### Films that contain tin: work function, surface energy and mean nearest-neighbour distance

The table below lists the work function, surface energy and mean nearest-neighbour distance of 10 films that contain tin, all calculated at the PBE level with VASP 6.6.1.

```
crystal          crystal structure    film  work function (eV)  surface energy (J/m²)  mean nearest-neighbour distance (Å)
Ca2Sn(001)                    Pnma  14.4 Å               3.200                  0.948                                3.217
Sn3Te2Se(11-20)              P-3m1   6.7 Å               4.185                  0.400                                3.021
In2AuSn2(001)                 C2/m  19.1 Å               3.958                  0.334                                2.975
PbSnS2(11-20)                 R-3m   6.3 Å               3.938                  0.497                                2.785
PdSn(010)                     Pnma   8.0 Å               4.335                  0.983                                2.687
PdSn4(001)                    Ccce   6.5 Å               4.135                  0.573                                2.669
MgCuSn(110)           half-Heusler   8.8 Å               4.259                  0.870                                2.666
NaSn2As2(11-20)               R-3m   4.1 Å               4.217                  0.464                                2.665
Ni2AuSn(110)               Heusler   4.4 Å               4.576                  0.983                                2.621
CuAuSnBi(11-20)               P3m1   4.4 Å               4.295                  0.451                                2.621
```

On the whole, crystals with a larger mean nearest-neighbour distance have a smaller work function, though the tendency is not without exceptions. Compare PdSn(010) with NaSn2As2(11-20). With 2.687 Å against 2.665 Å, PdSn(010) has a larger mean nearest-neighbour distance, yet its work function of 4.335 eV is larger than the 4.217 eV of NaSn2As2(11-20). Another case of this kind concerns Sn3Te2Se(11-20) and PbSnS2(11-20). Although the mean nearest-neighbour distance of Sn3Te2Se(11-20) is larger (3.021 Å, as opposed to 2.785 Å for PbSnS2(11-20)), its work function is larger, namely 4.185 eV against 3.938 eV.